The table lists the mean nearest-neighbour distance and density of 12 crystals of space group P2_1/c, calculated with PET-MAD-S 1.6 in UPET. The column of mean atomic mass is obtained directly from the composition.

| crystal | mean nearest-neighbour distance (Å) | mean atomic mass (u) | density (g/cm³) |
|---|---|---|---|
| SrPSe3 | 2.3858 | 71.1 | 4.3 |
| TiO2 | 1.8840 | 26.6 | 4.5 |
| BeInN | 1.8834 | 45.9 | 5.6 |
| ZrO2 | 2.0865 | 41.1 | 5.8 |
| ZrHfSe4 | 2.6268 | 97.6 | 6.4 |
| MgPdTe4 | 2.7961 | 106.9 | 6.5 |
| LiTaO3 | 1.9091 | 47.2 | 6.5 |
| AuP2 | 2.2591 | 86.3 | 7.5 |
| ZrHfSi2 | 2.5694 | 81.5 | 7.8 |
| RhSi | 2.4079 | 65.5 | 8.2 |
| HfO2 | 2.0736 | 70.2 | 10.1 |
| WMoC | 2.1049 | 97.3 | 13.0 |

The table shows a broad positive relation between mean nearest-neighbour distance and mean atomic mass: a larger mean nearest-neighbour distance usually accompanies a higher mean atomic mass. An exception is RhSi: its mean nearest-neighbour distance is larger than that of WMoC (2.4079 Å against 2.1049 Å), yet its mean atomic mass is lower (65.5 u against 97.3 u). Replacing one element by the next heavier member of its group does not move the mean nearest-neighbour distance consistently in one direction (TiO2 1.8840 Å, ZrO2 2.0865 Å, HfO2 2.0736 Å). No crystal in the table exceeds MgPdTe4 in mean nearest-neighbour distance (2.7961 Å), and none falls below BeInN (1.8834 Å). The mean nearest-neighbour distance of ZrO2, 2.0865 Å, is close to that of WMoC, 2.1049 Å. Their mean atomic mass differs markedly, 41.1 u against 97.3 u.